Computed values of outward shift of the neighbours, maximum shift of a host atom, density of states near the Fermi level and maximum atomic spin moment across point defects in crystals that contain cobalt

For 9 point defects in crystals that contain cobalt, the outward shift of the neighbours, maximum shift of a host atom, density of states near the Fermi level and maximum atomic spin moment were calculated with PBE using VASP. The results are collected in the following table.

```
crystal	crystal structure	defect	mean outward shift of neighbours (Å)	max. shift of a host atom (Å)	DOS within 0.4 eV of the Fermi level (states/eV per atom)	max. spin moment of an atom (μB)
Al5Co4Ni	P4/m	Co vacancy, cell of 29 atoms	-0.079	0.09	0.50	0.1
Al2Co	CdI2 type	Co-on-Al antisite, cell of 27 atoms	-0.059	0.12	0.73	0.9
HfCo2	cubic Laves	Co-on-Hf antisite, cell of 24 atoms	-0.052	0.25	1.31	1.2
NbCo2	cubic Laves	Co-on-Nb antisite, cell of 24 atoms	-0.048	0.20	1.53	1.3
TiAl5CoMo	P4/mmm	Co-on-Al antisite (next to 8 Al and 4 Mo), cell of 32 atoms	-0.032	0.07	0.84	1.6
CoIr	R-3m	Co-on-Ir antisite, −1.5% biaxial strain in the (0001) plane, cell of 32 atoms	-0.029	0.03	1.39	1.6
Fe2Co3	I4/mmm	Co vacancy (14-fold site), cell of 24 atoms	-0.027	0.07	0.77	2.8
Mn2Co21B6	Fm-3m	Mn-on-Co antisite (12-fold site), cell of 29 atoms	0.027	0.03	1.19	3.0
TiNbCo4	F-43m	Nb-on-Co antisite, cell of 24 atoms	0.039	0.12	1.42	0.0
```

A larger maximum shift of a host atom mostly goes together with a smaller maximum atomic spin moment in this table. The tendency does not hold for the Co-on-Nb antisite in NbCo2 and the Co vacancy in Al5Co4Ni: with 0.20 Å the maximum shift of a host atom of the Co-on-Nb antisite in NbCo2 is larger than the 0.09 Å of the Co vacancy in Al5Co4Ni, while the maximum atomic spin moment of the Co-on-Nb antisite in NbCo2, 1.3 μB, is larger than that of the Co vacancy in Al5Co4Ni, 0.1 μB.